## Results for films with (110) faces: surface energy, net spin moment per atom and work function

Using GPAW 26.7.0 at the PBEsol level, I obtained the surface energy, net spin moment per atom and work function of 20 films with (110) faces, as listed below.

| crystal | crystal structure | film | surface energy (J/m²) | net moment per atom (μB) | work function (eV) |
|---|---|---|---|---|---|
| CoNiSi2(110) | Pmm2 | 6.5 Å | 1.504 | 0.0 | 4.9 |
| NiCu(110) | CsCl type | 7.9 Å | 2.023 | 0.1 | 5.0 |
| HfTiCrN3(110) | I4mm | 4.3 Å | 1.404 | 0.3 | 2.7 |
| CrRu2Si(110) | Heusler | 4.1 Å | 2.539 | 0.4 | 4.7 |
| CoNiB(110) | Fmmm | 3.6 Å | 2.851 | 0.4 | 4.7 |
| CoNiCu2(110) | Pmmm | 8.1 Å | 1.913 | 0.5 | 5.1 |
| AlCoNiRu(110) | F-43m | 8.1 Å | 2.292 | 0.5 | 4.7 |
| Co2NiGe(110) | Heusler | 5.9 Å | 1.990 | 0.6 | 4.9 |
| FeCo2NiB2(110) | Fmm2 | 5.4 Å | 2.837 | 0.8 | 4.7 |
| MnAlCdCu(110) | P4mm | 6.0 Å | 1.514 | 0.8 | 4.4 |
| MnAu4(110) | I4/m | 13.7 Å | 1.404 | 0.8 | 5.0 |
| CoNiPt2(110) | Pmmm | 8.6 Å | 2.033 | 0.8 | 5.4 |
| FeNi2Pt(110) | Imma | 8.5 Å | 2.086 | 1.2 | 5.3 |
| InFeCo2(110) | Heusler | 4.2 Å | 1.742 | 1.4 | 4.6 |
| MnPtAs(110) | half-Heusler | 4.2 Å | 1.269 | 1.4 | 4.5 |
| Mn2AlCu(110) | Pmmm | 6.4 Å | 1.917 | 1.6 | 4.7 |
| MnCoNiPt(110) | Pmm2 | 6.4 Å | 2.081 | 1.6 | 5.0 |
| FeCo(110) | CsCl type | 6.0 Å | 2.685 | 2.2 | 5.0 |
| Fe(110) | bcc | 11.8 Å | 2.915 | 2.2 | 5.0 |
| MnTe(110) | rock salt | 3.9 Å | 0.498 | 2.4 | 4.3 |

Among these crystals, the net spin moment per atom of MnTe(110) is largest, at 2.4 μB, while that of CoNiSi2(110) is smallest, at 0.0 μB. Sorting the crystals by surface energy does not bring their net spin moment per atom into any recognisable order. The mean net spin moment per atom is 1.6 μB among the 5 crystals that contain iron and 0.8 μB among the others. Nearly the same surface energy does not mean the same net spin moment per atom here: CoNiCu2(110) has 1.913 J/m² and 0.5 μB, Mn2AlCu(110) has 1.917 J/m² and 1.6 μB.